## A table of minimum optical phonon frequency and Debye temperature for crystals that contain calcium

For this table we took 9 crystals that contain calcium and ran PBE calculations in VASP to get their minimum optical phonon frequency and Debye temperature.

\begin{tabular}{lrrr}
\hline
crystal & structure & min. optical phonon at Γ (cm⁻¹) & elastic Debye temperature (K) \\
\hline
BaCa2AsP & P4mm & 35 & 179 \\
CaCd2As2 & P-3m1 & 64 & 259 \\
CaZn6CdS8 & P-42m & 62 & 285 \\
CaTiTeO2 & P4/mmm & -431 & 410 \\
Ca2ZrHfO6 & P4/mmm & -222 & 562 \\
CaPbF4 & R-3m & 82 & 287 \\
CaMg7Si4 & P-43m & 127 & 511 \\
CaTaO3 & cubic perovskite & -83 & 418 \\
Sr3CaPtO6 & R-3c & 105 & 406 \\
\hline
\end{tabular}

Knowing the Debye temperature of a crystal in this set told us little about its minimum optical phonon frequency. Among the 4 crystals that contain oxygen, the average minimum optical phonon frequency was -158 cm⁻¹, against 74 cm⁻¹ among all the others. A negative entry in the phonon table was our way of marking an imaginary frequency. We took any such entry to mean the structure was not stable in this form.